### Crystals that contain cadmium: band gap and minimum optical phonon frequency

We calculated the band gap and minimum optical phonon frequency of 16 crystals that contain cadmium. The method was PBEsol, and the program was the unnamed code.

\begin{tabular}{lrrr}
\hline
crystal & structure & band gap (eV) & min. optical phonon at Γ (cm⁻¹) \\
\hline
MgCdPb2As4 & I-4 & 0.000 & 38 \\
CdGeN2 & R-3m & 0.000 & 79 \\
Cd5HgS6 & P3m1 & 0.615 & 22 \\
Cd4Ni & I4/mmm & 0.000 & 49 \\
ThCdIr & P-62m & 0.000 & 68 \\
BaCd2As2 & P-3m1 & 0.292 & 55 \\
Zn2CdWO6 & Imm2 & 1.363 & -121 \\
CdCu2SiS4 & Pmn2\_1 & 1.067 & 49 \\
CdHgS2 & P3m1 & 0.172 & 31 \\
CdSnSe2 & P4/mmm & 0.000 & 41 \\
Ti12TlCd2Sn & P-6m2 & 0.000 & 71 \\
Mg2CdHg3O6 & C2/m & 1.389 & 65 \\
BeCdTeSe & Pmm2 & 0.991 & 64 \\
ZrCdCu2Te4 & Aem2 & 0.000 & 13 \\
MgCd2Te3 & Cmc2\_1 & 1.218 & 26 \\
ZnAl3GaCdO8 & R3m & 2.840 & 148 \\
\hline
\end{tabular}

Of all crystals listed, ZnAl3GaCdO8 has the highest minimum optical phonon frequency (148 cm⁻¹). Zn2CdWO6 has the lowest minimum optical phonon frequency (-121 cm⁻¹). The data give no sign of a systematic connection between band gap and minimum optical phonon frequency. Compare Zn2CdWO6 and Mg2CdHg3O6. Their band gaps are 1.363 eV and 1.389 eV, nearly equal. Their minimum optical phonon frequencies are -121 cm⁻¹ and 65 cm⁻¹, clearly different. Negative values in the phonon table stand for imaginary frequencies. An imaginary frequency shows that the structure is not stable in this form.